**Calculated energy above the bulk and mean nearest-neighbour distance of sheets that contain gallium**

The table holds energy above the bulk and mean nearest-neighbour distance for 6 sheets that contain gallium. The values come from PET-OMat-S+D3(BJ) calculations run in UPET 0.3.1.

| crystal | form | energy above the bulk (J/m²) | mean nearest-neighbour distance (Å) |
|---|---|---|---|
| GaSBr | single layer | 0.249 | 2.4666 |
| GaTeCl | single layer | 0.254 | 2.3468 |
| Ga3SeS2 | 2 layers | 0.285 | 2.3698 |
| Ga2TeSe | single layer | 0.307 | 2.5158 |
| GaTe | 3 layers | 0.318 | 2.5647 |
| GaTlTeSe | 2 layers | 0.319 | 2.6829 |

Of all entries, GaTlTeSe has the highest energy above the bulk, at 0.319 J/m², and GaSBr the lowest, at 0.249 J/m². Crystals with a larger mean nearest-neighbour distance mostly have a higher energy above the bulk as well. The tendency fails for GaSBr and GaTeCl. Although GaSBr has the larger mean nearest-neighbour distance (2.4666 Å against 2.3468 Å), its energy above the bulk is lower (0.249 J/m² against 0.254 J/m²). Averaged over the 3 crystals that contain selenium, the energy above the bulk is 0.304 J/m². For the remaining crystals it is 0.274 J/m².